# Crystals of the ReO3 type that contain selenium compared by density and volume per atom

Below are the density and volume per atom of 7 crystals of the ReO3 type that contain selenium. They come from PBE calculations in VASP. Unlike the other columns, the mean atomic mass needs no calculation. The formula gives it.

```json
[
  {"crystal": "Pb3Se", "mean atomic mass (u)": 175.1, "density (g/cm³)": 5.9, "volume per atom (Å³)": 49.27},
  {"crystal": "WSe3", "mean atomic mass (u)": 105.2, "density (g/cm³)": 5.8, "volume per atom (Å³)": 30.23},
  {"crystal": "MoSe3", "mean atomic mass (u)": 83.2, "density (g/cm³)": 4.6, "volume per atom (Å³)": 30.25},
  {"crystal": "AsSe3", "mean atomic mass (u)": 78.0, "density (g/cm³)": 3.9, "volume per atom (Å³)": 33.08},
  {"crystal": "TiSe3", "mean atomic mass (u)": 71.2, "density (g/cm³)": 3.9, "volume per atom (Å³)": 30.33},
  {"crystal": "TeSe3", "mean atomic mass (u)": 91.1, "density (g/cm³)": 3.9, "volume per atom (Å³)": 38.83},
  {"crystal": "Zn3Se", "mean atomic mass (u)": 68.8, "density (g/cm³)": 2.9, "volume per atom (Å³)": 39.89}
]
```

In most cases, a higher mean atomic mass goes with a higher density. Compare TeSe3 with MoSe3. The mean atomic mass of TeSe3 is higher, at 91.1 u against 83.2 u. But its density is lower, at 3.9 g/cm³ against 4.6 g/cm³. More space per atom makes TeSe3 less dense than MoSe3. The volume per atom is 38.83 Å³ for TeSe3 and 30.25 Å³ for MoSe3. This more than offsets the heavier atoms of TeSe3. PBE tends to overestimate volumes slightly. This makes the densities slightly too low.